Table of maximum atomic spin moment and volume per atom for crystals of space group Amm2

Using VASP 6.6.1 at the PBE level, the maximum atomic spin moment and volume per atom were obtained for 6 crystals of space group Amm2. They are listed below.

```
crystal    max. spin moment of an atom (μB)  volume per atom (Å³)
Ba2NbFeO6                              3.58                 13.87
Mn5Si2Ge                               2.94                 12.77
Fe3Co5B4                               2.18                  8.82
Rb3KNi2O4                              1.21                 23.03
VWSi4                                  0.44                 13.52
Ni11SbAs2                              0.00                 11.78
```

The volume per atom and the maximum atomic spin moment appear unrelated for these crystals. At 3.58 μB, the maximum atomic spin moment of Ba2NbFeO6 is the largest in the table. That of Ni11SbAs2, 0.00 μB, is the smallest.